The table below gives the effective hole mass, maximum zone-centre phonon frequency without LO shift and minimum optical phonon frequency of 7 crystals of space group R3m. I calculated all values with LDA in SIESTA.

| crystal | hole mass (mₑ) | max. phonon at Γ, no LO shift (cm⁻¹) | min. optical phonon at Γ (cm⁻¹) |
|---|---|---|---|
| GaSe | 0.168 | 317 | 58.81 |
| Ga4TeSe2S | 0.207 | 322 | 20.89 |
| Zn2HgS3 | 0.330 | 349 | 33.50 |
| CdZnS2 | 0.345 | 351 | 49.41 |
| Al5Sb2As2P | 0.266 | 430 | 40.32 |
| TaSbC2 | 0.515 | 743 | 71.88 |
| ZnSiN2 | 0.666 | 1019 | 163.96 |

At 0.666 mₑ, the effective hole mass of ZnSiN2 is the largest in the set. The smallest effective hole mass belongs to GaSe, with 0.168 mₑ. Crystals with a larger effective hole mass mostly have a higher maximum zone-centre phonon frequency without LO shift as well. Compared with Al5Sb2As2P, Zn2HgS3 has a larger effective hole mass, 0.330 mₑ against 0.266 mₑ. Its maximum zone-centre phonon frequency without LO shift, however, is lower: 349 cm⁻¹ for Zn2HgS3 and 430 cm⁻¹ for Al5Sb2As2P. Taking the 3 crystals that contain zinc as a group, I obtain a mean effective hole mass of 0.447 mₑ, against 0.289 mₑ for all other entries.